# Crystals that contain nitrogen and their calculated density and volume per atom

The table below gives the density and volume per atom of 18 crystals that contain nitrogen, as calculated with RPBE in the unnamed code. It should be understood that the mean atomic mass follows from the formula and is not a calculated result.

```
crystal	structure	mean atomic mass (u)	density (g/cm³)	volume per atom (Å³)
YN	rock salt	51.46	5.67	15.1
Cu3N	ReO3 type	51.16	5.86	14.5
Nb2N	P-3m1	66.61	7.90	14.0
LuN	rock salt	94.49	11.33	13.8
Ta2N	P1	125.30	15.15	13.7
GaN	wurtzite	41.87	5.78	12.0
GaN	zinc blende	41.87	5.78	12.0
HfN	rock salt	96.25	13.35	12.0
TaN	P6/mmm	97.48	13.66	11.9
TaN	NiAs type	97.48	14.65	11.1
AlN	wurtzite	20.49	3.14	10.8
GaN	rock salt	41.87	6.99	9.9
TcN2	fluorite	41.67	7.10	9.7
Li2RuN2	P-3m1	28.59	5.15	9.2
AlN	rock salt	20.49	3.96	8.6
CoCN	R3m	28.32	5.62	8.4
BN	wurtzite	12.41	3.40	6.1
BN	zinc blende	12.41	3.41	6.0
```

Of the crystals in the table, Ta2N has the highest density, at 15.15 g/cm³, and AlN (wurtzite) the lowest, at 3.14 g/cm³. Crystals with a higher density tend, on the whole, to have a higher mean atomic mass as well.

An exception is found in TcN2 and YN. The density of TcN2 is higher (7.10 g/cm³ against 5.67 g/cm³), but its mean atomic mass, at 41.67 u, is lower than that of YN, at 51.46 u. Although its atoms are heavier, YN is the less dense of the two, because they take up more room: 15.1 Å³ per atom against 9.7 Å³ for TcN2.